### Record of surface energy and mean nearest-neighbour distance for films with (110) faces that contain copper

Runs in UPET 0.3.1 with PET-OMat-S gave the surface energy and mean nearest-neighbour distance of the 7 films with (110) faces that contain copper listed in the table.

| crystal | crystal structure | film | surface energy (J/m²) | mean nearest-neighbour distance (Å) |
|---|---|---|---|---|
| NiCu(110) | CsCl type | 5.9 Å | 1.885 | 2.4223 |
| AlNi2Cu(110) | Pmm2 | 6.2 Å | 1.510 | 2.4632 |
| Al2NiCu(110) | P4/mmm | 6.1 Å | 1.256 | 2.4934 |
| AlGaCu(110) | half-Heusler | 10.1 Å | 1.062 | 2.4987 |
| Al2CuRh(110) | P4/mmm | 8.4 Å | 1.304 | 2.5498 |
| MnAl2Cu(110) | P4/mmm | 8.0 Å | 1.501 | 2.5615 |
| Al2CuAg(110) | P4mm | 4.0 Å | 1.013 | 2.6374 |

A higher surface energy tended to go with a smaller mean nearest-neighbour distance in this table. One case ran the other way: MnAl2Cu(110), with the higher surface energy (1.501 J/m² against 1.256 J/m² for Al2NiCu(110)), had a mean nearest-neighbour distance of 2.5615 Å, larger than the 2.4934 Å of Al2NiCu(110). The surface energy ranged from 1.013 J/m² for Al2CuAg(110) up to 1.885 J/m² for NiCu(110).